### Results for point defects in crystals that contain aluminium: maximum gap near the Fermi level and maximum atomic spin moment

Listed here are maximum gap near the Fermi level and maximum atomic spin moment for 19 point defects in crystals that contain aluminium. They were obtained from calculations with Quantum ESPRESSO at the PBE level.

| crystal | crystal structure | defect | max. gap near the Fermi level (eV) | max. spin moment of an atom (μB) |
|---|---|---|---|---|
| AlF3 | ReO3 type | F interstitial, cell of 33 atoms | 6.9 | 0.800 |
| RbAlF4 | P4/mbm | Zn-doped, cell of 24 atoms | 6.5 | 0.241 |
| Al2SiO5 | P-1 | Zn-doped, cell of 32 atoms | 5.0 | 0.234 |
| AlBO3 | R-3c | Hg-doped, cell of 40 atoms | 4.1 | 0.202 |
| ScAlO3 | Cm | 25% Ti | 3.1 | 0.464 |
| Sc2AlBiO6 | R3 | Bi vacancy, cell of 39 atoms | 2.8 | 0.152 |
| AlGaO3 | R3 | Ge-doped, cell of 40 atoms | 2.8 | 0.195 |
| ScAlN2 | Cm | 16.7% Sr | 2.6 | 0.305 |
| La2AlGaO6 | R-3 | Pb-doped, cell of 40 atoms | 2.1 | 0.160 |
| AlBN2 | – | C-doped, sheet, cell of 32 atoms | 2.1 | 0.286 |
| AlN | rock salt | Pb-doped, cell of 54 atoms | 2.1 | 0.164 |
| CrAl3O6 | R3 | Sn-doped, cell of 40 atoms | 2.0 | 2.594 |
| Al2Ga3N5 | I-4m2 | Pb-doped, cell of 50 atoms | 1.5 | 0.134 |
| ZnAl2O4 | spinel | H interstitial, cell of 29 atoms | 1.2 | 0.415 |
| AlP | I-4m2 | 6.25% Pb, −0.8% biaxial strain in the (001) plane | 1.0 | 0.094 |
| AlAs | wurtzite | As interstitial, cell of 49 atoms | 0.9 | 0.126 |
| Sc6AlInN8 | Pmmm | Sc vacancy (site 3 of 3), cell of 31 atoms | 0.8 | 0.115 |
| AlCo2O4 | Imma | Co-on-Al antisite, cell of 28 atoms | 0.4 | 2.279 |
| ScAlCS | Pmm2 | Sc vacancy, cell of 31 atoms | 0.3 | 0.260 |

At the upper end of the maximum atomic spin moment range is Sn-doped CrAl3O6 with 2.594 μB. At the lower end is AlP with 6.25% Pb with 0.094 μB. Sorting the crystals by maximum atomic spin moment gives no systematic ordering of the maximum gap near the Fermi level.